Worked example: ionisation energy and band gap of films that contain aluminium

In this exercise we work with 7 films that contain aluminium, whose ionisation energy and band gap were computed at the HSEsol level in VASP 6.6.1. These values were computed on structures relaxed beforehand with HSE06.

| crystal | crystal structure | film | ionisation energy (eV) | band gap (eV) |
|---|---|---|---|---|
| CaAl2O4(010) | P2_1/m | 9.4 Å | 6.4 | 5.407 |
| NbAlO4(010) | P2_12_12 | 9.9 Å | 7.7 | 3.905 |
| ZnAlNO(100) | Pca2_1 | 8.2 Å | 6.3 | 3.042 |
| InAlN2(010) | Pna2_1 | 16.6 Å | 6.3 | 2.507 |
| Al2CuAgTe4(100) | I-42m | 9.1 Å | 5.6 | 1.385 |
| Al4Sb2AsP(010) | Cm | 10.4 Å | 5.6 | 1.218 |
| Al4GaAsP4(010) | Cm | 5.8 Å | 6.0 | 1.041 |

At the top of the range stands CaAl2O4(010), with a band gap of 5.407 eV. At the bottom stands Al4GaAsP4(010), with 1.041 eV. Ionisation energy and band gap tend to move together here, a higher ionisation energy mostly coming with a larger band gap. Al4GaAsP4(010) runs against this trend. Its ionisation energy is higher than that of Al2CuAgTe4(100) (6.0 eV against 5.6 eV), yet its band gap is smaller (1.041 eV against 1.385 eV). If only the 3 crystals that contain oxygen are taken, the mean band gap is 4.118 eV. Without them it is 1.538 eV.